Computed density and volume per atom of crystals of space group P6/mmm

Calculated values of density and volume per atom follow for 11 crystals of space group P6/mmm. Method: BLYP+D3(BJ). Program: VASP. The mean atomic mass is not a calculated result. It follows from the formula.

| crystal | density (g/cm³) | volume per atom (Å³) | mean atomic mass (u) |
|---|---|---|---|
| C | 2.2 | 9.1 | 12.01 |
| MgB2 | 2.8 | 9.0 | 15.31 |
| TiB2 | 4.7 | 8.2 | 23.16 |
| ZrB2 | 6.3 | 10.0 | 37.61 |
| Ti | 5.2 | 15.3 | 47.87 |
| HfB2 | 11.4 | 9.7 | 66.70 |
| Ge | 6.2 | 19.4 | 72.63 |
| YbSi2 | 7.1 | 17.8 | 76.41 |
| YbRu3B2 | 10.7 | 12.9 | 82.98 |
| Cu2Te | 7.1 | 19.9 | 84.90 |
| Mo | 9.8 | 16.3 | 95.95 |

Crystals with a higher mean atomic mass mostly have a higher density as well. Compare Cu2Te and HfB2. Mean atomic mass: 84.90 u and 66.70 u. Density: 7.1 g/cm³ and 11.4 g/cm³. So Cu2Te has the higher mean atomic mass but the lower density. Density is mean atomic mass divided by volume per atom. Cu2Te has the heavier atoms, but its volume per atom is 19.9 Å³, against 9.7 Å³ for HfB2. That makes Cu2Te the less dense one.